**Data on minimum direct gaps for crystals that contain caesium**

Calculations with mBJ in VASP gave the minimum direct gaps shown here for 13 crystals that contain caesium. The calculations used structures previously relaxed with PBEsol. Mean atomic mass: obtained from the formula, not computed.

```
crystal	structure	mean atomic mass (u)	minimum direct gap (eV)
Cs3LiGe4	Pnma	87.0	1.4
Cs2PtC2	P-3m1	97.0	1.5
CsLaSn2O6	I-42m	60.5	2.2
CsLuSn2O6	I-42m	64.1	2.2
CsAgPb2I6	P4/mmm	141.7	2.4
CsRbAu2O4	Amm2	84.5	2.9
Cs2O	R-3m	93.9	3.4
CsPbF3	cubic perovskite	79.4	3.9
Cs2NaBiF6	P4/mmm	61.2	4.5
CsCdP3O6	R3	39.5	5.3
Cs3Ca2Cl7	I4/mmm	60.6	6.8
Cs2SnF6	P-3m1	55.4	7.9
CsBe2BO3F2	R32	27.5	9.4
```

A larger minimum direct gap mostly goes with a lower mean atomic mass in this set. Against the trend, CsPbF3, although its minimum direct gap (3.9 eV) is larger than that of CsLaSn2O6 (2.2 eV), has a mean atomic mass of 79.4 u, which is higher than the 60.5 u of CsLaSn2O6. Splitting the table into the 4 crystals that contain fluorine and the rest gives a mean minimum direct gap of 6.4 eV for the first group and 3.1 eV for the second.

Whether each of these crystals can be synthesized is not established by these calculations, and some are known only as hypothetical structures.